# Table of bulk modulus, effective electron mass and longitudinal speed of sound for crystals of four elements

This table holds calculated bulk modulus, effective electron mass and longitudinal speed of sound for 12 crystals of four elements. The method is PBEsol, the unnamed program. Not all of these crystals need be makeable, and calculations of this kind cannot tell. Some exist only on paper.

| crystal | structure | bulk modulus (GPa) | electron mass (mₑ) | longitudinal speed of sound (km/s) |
|---|---|---|---|---|
| YScAlN3 | P3m1 | 203 | 0.318 | 8.560 |
| YGaCO | P6_3mc | 156 | 0.622 | 7.003 |
| LaYSi2O7 | C2 | 128 | 0.566 | 6.553 |
| Al3Ga2InP6 | Cm | 82 | 0.249 | 6.461 |
| K2MgZnF6 | Fm-3m | 76 | 0.513 | 6.003 |
| ZnCdC2N4 | R-3m | 108 | 0.694 | 5.549 |
| Al2InAs2P | I-4m2 | 71 | 0.107 | 5.378 |
| SrCaCd4P4 | C2/m | 62 | 0.098 | 4.632 |
| MgTeH2O5 | C2/c | 41 | 0.512 | 4.481 |
| Zn4TeSe2S | I-42m | 64 | 0.105 | 4.399 |
| LiCuBrCl | P3m1 | 38 | 0.299 | 3.660 |
| Cs2AgAuO2 | Fmmm | 25 | 0.340 | 2.443 |

The longitudinal speed of sound ranges from 2.443 km/s for Cs2AgAuO2 to 8.560 km/s for YScAlN3. The longitudinal speed of sound mostly rises with the bulk modulus: a higher bulk modulus tends to mean a higher longitudinal speed of sound. One exception is ZnCdC2N4. Its bulk modulus is higher than that of Al3Ga2InP6, 108 GPa against 82 GPa, but its longitudinal speed of sound is lower, 5.549 km/s against 6.461 km/s. The mean longitudinal speed of sound is 7.372 km/s among the 3 crystals that contain yttrium and 4.778 km/s among the rest.